For 7 point defects in crystals that contain tungsten I calculated the maximum gap near the Fermi level and change in volume per atom with PBE, using Quantum ESPRESSO 7.5, and collected the results below.

| crystal | crystal structure | defect | max. gap near the Fermi level (eV) | change in volume (%) |
|---|---|---|---|---|
| Ca2WMoO8 | C2 | 12.5% N | 2.1 | 2.730 |
| HfWO5 | Pmma | Ta-doped, cell of 28 atoms | 0.8 | 1.457 |
| WO3 | Im-3 | Mo-doped, cell of 32 atoms | 0.4 | −0.272 |
| W3MoO12 | Pmm2 | F-doped, cell of 32 atoms | 0.5 | −0.089 |
| Li2HfWO6 | R3 | Nb-doped, cell of 40 atoms | 2.8 | −0.412 |
| Li2CuW2O8 | P-1 | 12.5% N | 2.0 | −0.526 |
| ZnWO4 | P2/c | Nb-doped, cell of 24 atoms | 2.9 | 0.387 |

There is no clear trend linking change in volume per atom to maximum gap near the Fermi level among these crystals. The largest maximum gap near the Fermi level belongs to Nb-doped ZnWO4 (2.9 eV), the smallest to Mo-doped WO3 (0.4 eV).